Change in volume per atom and distance to the site's neighbours of point defects in crystals that contain germanium from calculation

For 10 point defects in crystals that contain germanium, the change in volume per atom and distance to the site's neighbours given below were calculated with GFN1-xTB using tblite.

```
crystal	crystal structure	defect	change in volume (%)	mean distance to neighbours (Å)
Si6GeSn	P-42m	P-doped, cell of 32 atoms	-1.334	2.390
SiGe5	Cm	11.1% Ga, +1.5% biaxial strain in the (11-20) plane	0.151	2.545
SiGe5Sn2	P3m1	5% P	-0.605	2.557
Si4Ge7Sn	P3m1	6.25% P	-1.505	2.634
Si5Ge3	Cmm2	10% Ga	1.958	2.511
Si3Ge5	P3m1	Al-doped, cell of 32 atoms	0.522	2.495
Ge3Sn	P-4m2	16.7% Al	0.210	2.507
Ge	P6_3/mmc	3.12% P	-0.468	2.529
SiGe4Sn3	P-43m	25% P	-10.924	2.527
Si5GeSn2	R3m	20% Ga	1.618	2.665
```

No clear link between distance to the site's neighbours and change in volume per atom can be seen in these values. The change in volume per atom ranges from −10.924 % for SiGe4Sn3 with 25% P to 1.958 % for Si5Ge3 with 10% Ga.